For 10 crystals that contain selenium I calculated the band gaps with PBE, using FLEUR, and the following table sets out the results. For the structures I relied on a prior relaxation with LDA, a separate method from the one behind these numbers. I have included the mean atomic mass, but it was not calculated in the same sense as the other columns. It comes from the formula alone.

| crystal | structure | mean atomic mass (u) | band gap (eV) |
|---|---|---|---|
| Mg2SeS | R3m | 40 | 2.9 |
| Zn2SeS | R3m | 60 | 1.7 |
| Zn2SeS | P-4m2 | 60 | 1.8 |
| MgZnSe2 | P3m1 | 62 | 1.8 |
| Zn4CdSe2S3 | R3m | 63 | 1.4 |
| Cu2Se | Pn-3m | 69 | 1.7 |
| ZnSnSe2 | I4/mcm | 86 | 0.0 |
| MgPbSe2 | P3m1 | 97 | 0.9 |
| InAuSe2 | I4/mcm | 117 | 0.0 |
| PbSe | rock salt | 143 | 0.2 |

Of the crystals in the table, 4 contain sulfur. Their mean band gap is 1.9 eV, against 0.8 eV for the remaining ones. On the whole, crystals with a larger band gap have a lower mean atomic mass, though the rule is not strict. I would point to MgZnSe2 and Zn2SeS (R3m) as a case that goes against this. Although MgZnSe2 has the larger band gap (1.8 eV, compared with 1.7 eV), its mean atomic mass (62 u) is higher than that of Zn2SeS (R3m) (60 u).